A comparison of surface energy and band gap among films with (10-11) faces that contain oxygen

The table below lists the surface energy and band gap of 11 films with (10-11) faces that contain oxygen, calculated with r2SCAN in the unnamed plane-wave code.

| crystal | crystal structure | film | surface energy (J/m²) | band gap (eV) |
|---|---|---|---|---|
| GeO2(10-11) | P3_121 | 6.9 Å | 1.36 | 2.27 |
| TiZnO3(10-11) | R-3 | 8.4 Å | 1.27 | 3.13 |
| Ti2O(10-11) | CdI2 type | 11.4 Å | 1.82 | 0.00 |
| Mo2O3(10-11) | R-3c | 9.7 Å | 2.38 | 0.00 |
| CoAs2O6(10-11) | P-31m | 12.1 Å | 1.02 | 1.61 |
| SrTa2O6(10-11) | P-31m | 10.4 Å | 0.77 | 4.85 |
| KSbO3(10-11) | R-3 | 18.2 Å | 0.73 | 3.21 |
| Ti6NO(10-11) | P-31c | 8.0 Å | 2.41 | 0.00 |
| MgGeO3(10-11) | R-3 | 8.2 Å | 1.82 | 3.08 |
| ZrO(10-11) | P-62m | 10.4 Å | 1.68 | 0.00 |
| TiFeO3(10-11) | R-3 | 8.3 Å | 1.27 | 0.20 |

There is a general trend for the band gap to fall as the surface energy rises, although it does not hold for every crystal. The rule does not hold for every pair. Although MgGeO3(10-11) has the higher surface energy (1.82 J/m², compared with 1.27 J/m² for TiFeO3(10-11)), its band gap of 3.08 eV is larger than the 0.20 eV of TiFeO3(10-11). KSbO3(10-11) and Ti6NO(10-11) mark the lower and upper limits of the surface energy, with 0.73 J/m² and 2.41 J/m² respectively.